# Calculated effective electron mass and mean nearest-neighbour distance of crystals that contain selenium

For each of 10 crystals that contain selenium, the table shows the effective electron mass and mean nearest-neighbour distance. These figures were computed with r2SCAN, using VASP 6.6.1.

```
crystal,structure,electron mass (mₑ),mean nearest-neighbour distance (Å)
Zn2Hg2Se3S,Pm,0.1,2.46
Mg3Zn4Cd2Se9,Cm,0.1,2.50
ZnCd4SeS4,Cm,0.1,2.48
BeCdSeS,Pmm2,0.2,2.29
Mg4Te2SeS,P3m1,0.2,2.60
HgPbSeS,Pmm2,0.3,2.69
CsKMgSe2,P-4m2,0.3,3.00
Zr2Sn2SeS7,Cm,0.3,2.55
Bi4Se4I3Br,Pm,0.4,2.87
Cd3Pb3SeS5,P3m1,0.8,2.66
```

- As a rule here, the mean nearest-neighbour distance is larger in crystals whose effective electron mass is larger.
- Compare Cd3Pb3SeS5 with CsKMgSe2. With 0.8 mₑ against 0.3 mₑ, Cd3Pb3SeS5 has the larger effective electron mass. Its mean nearest-neighbour distance, however, is smaller, at 2.66 Å against 3.00 Å.
- BeCdSeS and Mg3Zn4Cd2Se9 form a further exception. For BeCdSeS the effective electron mass is 0.2 mₑ and for Mg3Zn4Cd2Se9 it is 0.1 mₑ, so BeCdSeS has the larger effective electron mass. Even so, the mean nearest-neighbour distance of BeCdSeS, 2.29 Å, is smaller than that of Mg3Zn4Cd2Se9, 2.50 Å.
- At one end of the mean nearest-neighbour distance column stands CsKMgSe2 with 3.00 Å. At the other end stands BeCdSeS with 2.29 Å.